**Density and lattice parameter a computed for crystals of space group P4mm that contain ruthenium**

This table contains calculated values of the density and lattice parameter a for 13 crystals of space group P4mm that contain ruthenium. The calculations were made with PET-OMAD-S in UPET 0.3.1. Values of the mean atomic mass derive from the formula rather than from the calculations. No statement on whether these crystals can be made is implied by the calculations. Some of them have not been made and exist only on paper.

| crystal | mean atomic mass (u) | density (g/cm³) | a (Å) |
|---|---|---|---|
| Al3CoNiRu | 50 | 6.851 | 2.93 |
| Al3NiRhRu | 57 | 7.494 | 2.97 |
| Al2NiCuRu2 | 63 | 8.405 | 2.95 |
| AlGaNiRu | 64 | 8.464 | 2.99 |
| Ti2CuRu | 65 | 7.695 | 3.12 |
| Ti2Al3RhRu4 | 68 | 8.384 | 3.02 |
| Al7Cu3Ir2Ru2 | 69 | 8.770 | 3.01 |
| Al3NiIrRu | 72 | 9.384 | 2.98 |
| AlAg2Ru2As | 87 | 8.838 | 3.99 |
| CuRuMo2 | 89 | 10.617 | 3.16 |
| TaAlCoRu | 92 | 11.242 | 3.06 |
| TiCuRuW | 99 | 11.693 | 3.12 |
| Ta2CuRu | 132 | 14.508 | 3.19 |

Where the lattice parameter a is larger, the mean atomic mass is usually higher too. Ti2CuRu does not follow this tendency. Compared with Al3NiIrRu, it has the larger lattice parameter a (3.12 Å against 2.98 Å), but the lower mean atomic mass (65 u against 72 u). AlAg2Ru2As has the largest lattice parameter a of the table, 3.99 Å, and Al3CoNiRu the smallest, 2.93 Å. Crystals that contain nickel, 5 in number, have a mean lattice parameter a of 2.96 Å. For the others the mean is 3.21 Å. For CuRuMo2 and Ta2CuRu, the lattice parameter a is almost the same (3.16 Å, 3.19 Å), whereas the mean atomic mass is clearly different (89 u, 132 u).